Listed are 10 point defects in crystals that contain carbon with their density of states near the Fermi level and defect formation energy, all calculated with PBEsol as implemented in VASP 6.6.1.

| crystal | crystal structure | defect | DOS within 0.4 eV of the Fermi level (states/eV per atom) | defect formation energy (eV) |
|---|---|---|---|---|
| Si3Ge2C | P3m1 | C-on-Si antisite (next to 4 Ge), cell of 24 atoms | 0.13 | 1.242 |
| Si5GeSnC5 | P3m1 | Si vacancy (site 3 of 5), cell of 35 atoms | 0.16 | 5.033 |
| Sc4CCl4O | – | Sc vacancy (next to 1 C, 3 Cl and 2 O), sheet, cell of 19 atoms | 0.20 | 2.856 |
| Nb2Mo2CN3 | P3m1 | C-on-N antisite (site 2 of 3), cell of 32 atoms | 0.28 | 1.491 |
| ZrHf3CN3 | Pmm2 | N vacancy (site 2 of 3), cell of 31 atoms | 0.30 | 3.837 |
| TaNb5C2N4 | Cm | N vacancy (site 3 of 4), cell of 23 atoms | 0.36 | 2.734 |
| NbSiC2 | P3m1 | Nb vacancy (site 1 of 3), cell of 47 atoms | 0.36 | 4.454 |
| TaNbC2 | Pmma | Nb-on-Ta antisite, cell of 32 atoms | 0.42 | 0.050 |
| Zr2AlC | P6_3/mmc | Zr-on-Al antisite, cell of 32 atoms | 0.48 | 0.913 |
| Zr2TaC | P6_3/mmc | Zr vacancy, cell of 31 atoms | 0.73 | 4.762 |

The densities of states near the Fermi level span 0.13 states/eV per atom (the C-on-Si antisite in Si3Ge2C) to 0.73 states/eV per atom (the Zr vacancy in Zr2TaC). In this set, defect formation energies and densities of states near the Fermi level vary without any clear connection. The mean density of states near the Fermi level is 0.50 states/eV per atom for the 3 crystals that contain zirconium and 0.27 states/eV per atom for all others. Defect energies are given for neutral defects, with atoms exchanged with the pure elements.